I ran PBEsol calculations in GPAW 26.7.0 for 13 zinc-doped crystals that contain oxygen. The table gives their maximum gap near the Fermi level and substitution energy.

| crystal | crystal structure | defect | max. gap near the Fermi level (eV) | substitution energy (eV) |
|---|---|---|---|---|
| Al2CoO4 | spinel | Zn-doped, cell of 28 atoms | 0.872 | −2.10 |
| AlFeBi2O6 | R3 | Zn-doped, cell of 40 atoms | 0.443 | 0.00 |
| Cu2O | Pn-3m | Zn-doped, cell of 24 atoms | 0.342 | 0.11 |
| ScInCu2O4 | P2/m | Zn-doped, cell of 32 atoms | 1.062 | 0.18 |
| Ba2CuClO2 | R-3m | Zn-doped, cell of 24 atoms | 1.756 | 0.80 |
| AlInO3 | R3c | Zn-doped, cell of 40 atoms | 2.246 | 2.30 |
| MgRh2O4 | spinel | Zn-doped, cell of 28 atoms | 0.743 | 2.38 |
| In2O3 | R-3c | Zn-doped, cell of 30 atoms | 1.000 | 2.53 |
| CaMgSi2O6 | C2/c | Zn-doped, cell of 40 atoms | 4.741 | 3.14 |
| NaScO2 | R-3m | Zn-doped, +4.5% biaxial strain in the (0001) plane, cell of 28 atoms | 2.426 | 3.25 |
| GePbB2O6 | R-3 | Zn-doped, cell of 40 atoms | 3.237 | 5.10 |
| ScAl2InO6 | P-3m1 | Zn-doped, cell of 30 atoms | 2.792 | 5.53 |
| TaNbAl2O8 | Cm | Zn-doped, cell of 36 atoms | 3.284 | 6.09 |

Zn-doped CaMgSi2O6 has the largest maximum gap near the Fermi level in the table, at 4.741 eV. Zn-doped Cu2O has the smallest, at 0.342 eV. Crystals with a larger maximum gap near the Fermi level mostly have a higher substitution energy as well. It is a tendency, not a strict rule. Compare Zn-doped ScInCu2O4 with Zn-doped MgRh2O4. Zn-doped ScInCu2O4 has the larger maximum gap near the Fermi level of the two, 1.062 eV against 0.743 eV. Its substitution energy is still lower, 0.18 eV against 2.38 eV. The defects carry no charge. Their energies count atoms as exchanged with the pure elements.